### Band gaps of crystals that contain zinc

Listed below are 14 crystals that contain zinc. Their band gaps were calculated in VASP with HSE06. Prior structure relaxation: PBEsol. The mean atomic mass is not calculated but taken from the formula.

\begin{tabular}{lrr}
\hline
crystal & band gap (eV) & mean atomic mass (u) \\
\hline
ZnSi2GeO7 (C2) & 5.6 & 27.83 \\
Zn2TeSe (P3m1) & 1.5 & 84.33 \\
Zn2Al2O5 (P6\_3/mmc) & 3.9 & 29.41 \\
Zn4As2S (P3m1) & 0.0 & 63.35 \\
ZnCd3Te4 (Cm) & 1.7 & 114.13 \\
ZnHgSnSe2S2 (C2) & 1.9 & 86.68 \\
Zn4Te2SeS (C2) & 2.0 & 78.47 \\
MgZn3O4 (Amm2) & 2.9 & 35.56 \\
ZnCu2SiS4 (I-4) & 3.0 & 43.60 \\
CaZnCdO3 (P3m1) & 2.0 & 44.31 \\
ZnBeS2 (P-4m2) & 4.1 & 34.63 \\
Mg2Zn2Te3S (Pmm2) & 2.1 & 74.28 \\
Zn2NCl (Pna2\_1) & 3.5 & 45.05 \\
Mg3ZnGe4Te12 (Pm) & 0.3 & 98.00 \\
\hline
\end{tabular}

Band gap is largest for ZnSi2GeO7 (5.6 eV) and smallest for Zn4As2S (0.0 eV). Mostly, a crystal with a larger band gap has a lower mean atomic mass. ZnHgSnSe2S2 and Zn4As2S go against this. ZnHgSnSe2S2 has the larger band gap (1.9 eV against 0.0 eV) but a higher mean atomic mass (86.68 u against 63.35 u). The same holds for Zn2NCl against MgZn3O4, where the band gap is larger for Zn2NCl (3.5 eV against 2.9 eV) while the mean atomic mass is higher (45.05 u against 35.56 u). For the 4 crystals that contain oxygen, the mean band gap is 3.6 eV, compared with 2.0 eV for the rest.